## Crystals that contain tin: onset of strong absorption, minimum direct gap, mean nearest-neighbour distance and effective electron mass

Listed in this table are 11 crystals that contain tin, together with their onset of strong absorption, minimum direct gap, mean nearest-neighbour distance and effective electron mass. All values were calculated with r2SCAN using VASP 6.6.1.

```
crystal             onset of absorption above 10 per μm (eV)  minimum direct gap (eV)  mean nearest-neighbour distance (Å)  electron mass (mₑ)
Sr2ZrSnO6 (P4/mmm)                                       5.1                      3.7                                2.210                0.33
SrSnO3 (I4/mcm)                                          4.1                      2.5                                2.165                0.30
TaInSn2O6 (Fm-3m)                                        3.4                      2.3                                2.173                0.28
SiSn6O8 (F-43m)                                          3.2                      2.0                                1.941                0.47
Si3Sn3N8 (Pm)                                            3.6                      2.0                                1.813                0.31
ZrGe2SnO6 (P4/mmm)                                       2.9                      1.9                                2.182                0.31
LaTaSn2O6 (Fm-3m)                                        2.9                      1.6                                2.226                0.29
Mg2SiSnAs4 (I-4)                                         2.2                      1.6                                2.457                0.14
ZnSnP2 (I-42d)                                           2.2                      1.3                                2.414                0.10
Mg4ZnSnO6 (P-3m1)                                        1.0                      1.0                                2.143                0.64
CdSnP2 (P-4m2)                                           1.5                      0.3                                2.544                0.05
```

The values of onset of strong absorption lie between 1.0 eV, found for Mg4ZnSnO6, and 5.1 eV, found for Sr2ZrSnO6. Crystals with a higher onset of strong absorption tend, on the whole, to have a larger minimum direct gap as well. An exception is found in Si3Sn3N8 and TaInSn2O6. The onset of strong absorption of Si3Sn3N8 is higher (3.6 eV against 3.4 eV), but its minimum direct gap, at 2.0 eV, is smaller than that of TaInSn2O6, at 2.3 eV.